**Calculated substitution energy and maximum atomic spin moment for cadmium-doped crystals**

The table below lists the substitution energy and maximum atomic spin moment of 6 cadmium-doped crystals, all calculated with PBEsol in Quantum ESPRESSO.

| crystal | crystal structure | defect | substitution energy (eV) | max. spin moment of an atom (μB) |
|---|---|---|---|---|
| ScZnGaO4 | R3m | Cd-doped, cell of 28 atoms | 8.0 | 0.127 |
| LiF | rock salt | Cd-doped, cell of 32 atoms | 6.1 | 0.154 |
| GaAlN2 | R3m | Cd-doped, cell of 28 atoms | 5.5 | 0.237 |
| AlGa3O6 | R3 | Cd-doped, cell of 40 atoms | 4.3 | 0.103 |
| AlIn3O6 | R3 | Cd-doped, cell of 40 atoms | 3.0 | 0.100 |
| MnCuSb | I-4m2 | Cd-doped, cell of 24 atoms | 0.8 | 3.774 |

Sorting by substitution energy does not bring the maximum atomic spin moment into any recognisable order here.